For 13 crystals of space group I-42d, the lattice parameter a and effective hole mass were calculated with LDA, using CP2K 2026.2, and are collected in the table below.

| crystal | a (Å) | hole mass (mₑ) |
|---|---|---|
| MgGeN2 | 4.66 | 0.56 |
| GaInN2 | 4.74 | 0.20 |
| ScInN2 | 4.86 | 1.57 |
| Si2GeC | 4.92 | 0.87 |
| ZnSiAs2 | 5.55 | 0.16 |
| AgGaS2 | 5.60 | 0.31 |
| Al2GeSe | 5.67 | 0.52 |
| Zn2TeSe | 5.81 | 0.22 |
| CdSiAs2 | 5.83 | 0.11 |
| AlAgSe2 | 5.85 | 0.31 |
| MgSiAs2 | 5.87 | 0.22 |
| CaSiAs2 | 6.79 | 0.26 |
| GeSn2N4 | 7.23 | 1.51 |

- With 1.57 mₑ, the effective hole mass of ScInN2 is the largest in the table. The effective hole mass of CdSiAs2, 0.11 mₑ, is the smallest.
- No clear connection between the lattice parameter a and the effective hole mass can be read from this table.
- Compare ScInN2 and Si2GeC. With a lattice parameter a of 4.86 Å and 4.92 Å, they are almost alike in this respect, yet the effective hole mass is 1.57 mₑ for ScInN2 and 0.87 mₑ for Si2GeC.